Volume per atom, formation energy and density across crystals that contain arsenic

For 8 crystals that contain arsenic we have calculated the volume per atom, formation energy and density with r2SCAN, using the unnamed plane-wave code, and the results are collected in the following table. Only the mean atomic mass stands apart from the calculated values, because it is determined by the formula.

```
crystal        structure  volume per atom (Å³)  formation energy (eV/atom)  mean atomic mass (u)  density (g/cm³)
TaMoAs4             P2/m                17.524                     −0.3944                    96            9.106
In4SbAs2P           Cmmm                23.675                     −0.1003                    95            6.679
Al3In3Sb2AsP3       Aem2                25.978                     −0.4061                    70            4.457
Li5HfAs2N         P4/mmm                14.921                     −0.8666                    42            4.662
Ga5As2P3             R3m                21.218                     −0.4893                    59            4.628
Al5As4P               Cm                22.389                     −0.6533                    47            3.453
In2AsP             I-42d                27.080                     −0.3825                    84            5.144
NaAlHg2As2          Ibam                24.743                     −0.2066                   100            6.722
```

On the whole, crystals with a higher formation energy also tend to have a higher mean atomic mass, although the trend is not without exceptions. In4SbAs2P is one case that doesn't fit. Its formation energy of −0.1003 eV/atom is higher than the −0.3944 eV/atom of TaMoAs4. Its mean atomic mass of 95 u is lower than the 96 u of TaMoAs4.

The 3 crystals that contain indium have a mean formation energy of −0.2963 eV/atom, while the remaining ones average −0.5220 eV/atom. The formation energy is highest for In4SbAs2P, where it reaches −0.1003 eV/atom, and lowest for Li5HfAs2N, where it comes to −0.8666 eV/atom.